The maximum shift of a host atom and outward shift of the neighbours of point defects in crystals that contain sulfur

For 19 point defects in crystals that contain sulfur, we collect here the maximum shift of a host atom and outward shift of the neighbours as calculated with MACE-MPA-0+D3(BJ) using MACE 0.3.16.

```
crystal      crystal structure                                                                  defect  max. shift of a host atom (Å)  mean outward shift of neighbours (Å)
Ga3InSe3S                 P3m1                              Se vacancy (site 3 of 3), cell of 31 atoms                          0.474                                  0.45
Cu2SO4                    Fddd                                      S-on-Cu antisite, cell of 28 atoms                          0.701                                  0.20
Zn4CdS5                    R3m                       Cd-on-Zn antisite (site 1 of 4), cell of 30 atoms                          0.157                                  0.16
Hf3TiSe4S4                P3m1                              Se vacancy (site 1 of 4), cell of 47 atoms                          0.134                                  0.12
Ga2SeS                    P3m1                              Ga vacancy (site 8 of 8), cell of 47 atoms                          1.547                                  0.05
Mo4TeSe3S4                P3m1                        Se-on-S antisite (site 4 of 4), cell of 36 atoms                          0.025                                  0.02
FeS2                      Pnnm                                            Fe vacancy, cell of 23 atoms                          0.070                                  0.01
ZrSnS4                    P3m1                               S vacancy (site 1 of 4), cell of 23 atoms                          0.621                                  0.01
ZrSnSeS3                  P3m1                                     Zr-on-Sn antisite, cell of 24 atoms                          0.022                                  0.00
W2TeS3                    P3m1                               S vacancy (site 3 of 3), cell of 23 atoms                          0.037                                 −0.02
Mo2Se3S                   P3m1                              Se vacancy (site 2 of 3), cell of 23 atoms                          0.049                                 −0.03
WMoSe2S2                 P-6m2  Se vacancy, −1.5% biaxial strain in the (0001) plane, cell of 23 atoms                          0.058                                 −0.05
WSeS                     P-6m2                      W vacancy (next to 3 S and 3 Se), cell of 35 atoms                          0.145                                 −0.10
W3MoS8                    Pmm2                               W vacancy (site 3 of 3), cell of 23 atoms                          0.139                                 −0.12
Zn2SeS                     R3m                                             S vacancy, cell of 27 atoms                          0.691                                 −0.28
Mg4Te3S                  P-4m2   S vacancy, +0.75% biaxial strain in the (001) plane, cell of 31 atoms                          0.384                                 −0.31
Cd3Hg3Se4S2               P3m1                              Hg vacancy (site 2 of 3), cell of 35 atoms                          0.349                                 −0.33
Al6Se5S                     Cm                              Se vacancy (site 1 of 5), cell of 35 atoms                          0.451                                 −0.39
GaInS2                     R3m                                            Ga vacancy, cell of 27 atoms                          1.304                                 −0.55
```

We find no consistent pattern linking the maximum shift of a host atom to the outward shift of the neighbours in this table. At one end of the range sits the Se vacancy in Ga3InSe3S, with an outward shift of the neighbours of 0.45 Å. At the other end is the Ga vacancy in GaInS2, with −0.55 Å.